## Table of change in volume per atom and distance to the site's neighbours for point defects in crystals that contain zinc

Below are 10 point defects in crystals that contain zinc. Their change in volume per atom and distance to the site's neighbours come from calculations with MACE-MPA-0 in MACE 0.3.16.

| crystal | crystal structure | defect | change in volume (%) | mean distance to neighbours (Å) |
|---|---|---|---|---|
| ZnCd3O4 | P-43m | Al-doped, cell of 32 atoms | -0.8 | 1.81 |
| MgZnO2 | R3m | 25% Li, +0.8% biaxial strain in the (0001) plane | 0.4 | 2.03 |
| Mg5ZnO6 | Amm2 | 3.33% Li | -0.4 | 2.13 |
| ZnSb2O4 | P4_2/mbc | Cu-doped, cell of 28 atoms | 1.5 | 2.15 |
| Mg6ZnO7 | C2/m | Sb-doped, cell of 42 atoms | 4.6 | 2.29 |
| ZnCdSeS | Pmm2 | Al-doped, +0.75% biaxial strain in the (100) plane, cell of 32 atoms | -0.2 | 2.37 |
| Zn8Se3S5 | P3m1 | 20% P | 0.3 | 2.37 |
| Zn4SeS3 | Pm | 6.25% Ga | -0.3 | 2.37 |
| ZnNi3 | Cu3Au type | 25% Cu | -0.8 | 2.52 |
| Zn6Te3SeS2 | P3m1 | 16.7% Ga | 3.9 | 2.64 |

For these crystals, the distance to the site's neighbours does not follow the change in volume per atom in any clear way.